Let's start with the table. It holds the work function and surface energy of 17 films that contain ruthenium, all computed with PBEsol in VASP.

```
crystal         crystal structure    film  work function (eV)  surface energy (J/m²)
Al4CuRu(11-20)               R-3m   8.1 Å               4.473                    1.5
PtRu3(100)                   Imm2   6.8 Å               4.914                    3.3
NiRuGe2(100)               Pmn2_1   4.7 Å               4.713                    1.9
RuO2(001)                  rutile   6.2 Å               4.470                    2.0
ZrRuP(010)                   Pnma   3.9 Å               4.093                    2.5
TiRuO4(100)                  Cmmm   9.7 Å               5.811                    1.2
Al3Ru2(001)                I4/mmm  14.3 Å               3.338                    1.5
CoRu(11-20)                  R-3m   6.5 Å               4.623                    3.0
TaNb3Ru4(010)                Cmmm   5.9 Å               4.511                    3.3
ZrRuN2(11-20)                R-3m   4.9 Å               4.082                    3.2
Ta3Ru(110)                 P4/mmm   4.5 Å               4.479                    2.8
NbAlRu2(110)               P4/mmm   4.4 Å               4.656                    2.5
TiTaRu2(100)                 Pmma   8.8 Å               4.664                    2.5
TiTa2Ru3(101)              P4/mmm  11.6 Å               4.192                    2.9
RuWP2(010)                 Pmn2_1  17.4 Å               4.855                    2.4
Ru2SiC(100)                  P2_1   4.4 Å               4.539                    2.0
NiIrRuSi6(100)               Imm2   3.9 Å               4.765                    1.5
```

Sorting by work function tells you little about the surface energy. The two don't follow each other in any obvious way in this set. CoRu(11-20) and Ru2SiC(100) have nearly the same work function, 4.623 eV and 4.539 eV, but their surface energy differs clearly: 3.0 J/m² against 2.0 J/m².